**Calculated outward shift of the neighbours, maximum shift of a host atom, gap between filled and empty levels and defect formation energy of point defects in crystals that contain carbon**

For 10 point defects in crystals that contain carbon, the outward shift of the neighbours, maximum shift of a host atom, gap between filled and empty levels and defect formation energy were calculated with PBE using GPAW, and the values are given below.

| crystal | crystal structure | defect | mean outward shift of neighbours (Å) | max. shift of a host atom (Å) | gap between filled and empty levels (eV) | defect formation energy (eV) |
|---|---|---|---|---|---|---|
| Si4SnC5 | P3m1 | Sn-on-C antisite (site 5 of 5), cell of 30 atoms | 0.40 | 0.419 | 0.76 | 6.28 |
| Si7Ge2C3 | Cm | Si vacancy (site 7 of 7), cell of 35 atoms | 0.34 | 0.401 | 0.00 | 2.99 |
| Si6GeC5 | P31m | Si-on-C antisite (site 2 of 2), cell of 36 atoms | 0.26 | 0.325 | 1.29 | 1.83 |
| GeC | P6_3mc | C-on-Ge antisite (site 1 of 3), cell of 36 atoms | -0.32 | 0.322 | 1.87 | 3.33 |
| Zn5TeC2 | P-62m | Zn vacancy (site 2 of 2), −2% biaxial strain in the (0001) plane, cell of 23 atoms | 0.03 | 0.321 | 0.00 | 1.83 |
| SiC | P3m1 | Si vacancy (site 2 of 5), cell of 39 atoms | 0.25 | 0.311 | 0.43 | 6.73 |
| KCaCO3F | P-6m2 | O vacancy, cell of 27 atoms | -0.24 | 0.242 | 3.26 | 4.56 |
| HfSiC2 | R3m | Si-on-Hf antisite, cell of 28 atoms | -0.18 | 0.223 | 1.30 | 0.19 |
| ScAlCS | Pmm2 | S vacancy, cell of 31 atoms | -0.04 | 0.081 | 0.06 | 4.00 |
| SiC7 | P-42m | Si vacancy, +0.8% biaxial strain in the (001) plane, cell of 31 atoms | -0.03 | 0.059 | 0.00 | 7.83 |

The defect formation energy does not follow the maximum shift of a host atom in any clear way here.